Table of maximum zone-centre phonon frequency without LO shift and minimum direct gap for crystals of two elements

For 6 crystals of two elements the calculated maximum zone-centre phonon frequency without LO shift and minimum direct gap are given below. The calculations used RPBE+D4 and were run in the unnamed plane-wave code. The mean atomic mass is not a calculated result. It follows directly from the formula.

```
crystal    structure  max. phonon at Γ, no LO shift (cm⁻¹)  mean atomic mass (u)  minimum direct gap (eV)
AlN         wurtzite                                 734.6                    20                     4.37
AlP      zinc blende                                 453.1                    29                     3.62
AlAs     zinc blende                                 368.0                    51                     2.30
AlSb     zinc blende                                 323.9                    74                     1.79
GaN      zinc blende                                 552.6                    42                     1.87
AlN      zinc blende                                 670.5                    20                     4.33
```

The minimum direct gap is largest for AlN (wurtzite), with 4.37 eV, and smallest for AlSb, with 1.79 eV. There is a tendency for the minimum direct gap to go down as the mean atomic mass goes up, with some exceptions. AlAs and GaN go against this tendency. AlAs has the higher mean atomic mass (51 u against 42 u), yet its minimum direct gap is larger (2.30 eV against 1.87 eV). Down the group the minimum direct gap decreases step by step: AlN (zinc blende) 4.33 eV, AlP 3.62 eV, AlAs 2.30 eV, AlSb 1.79 eV.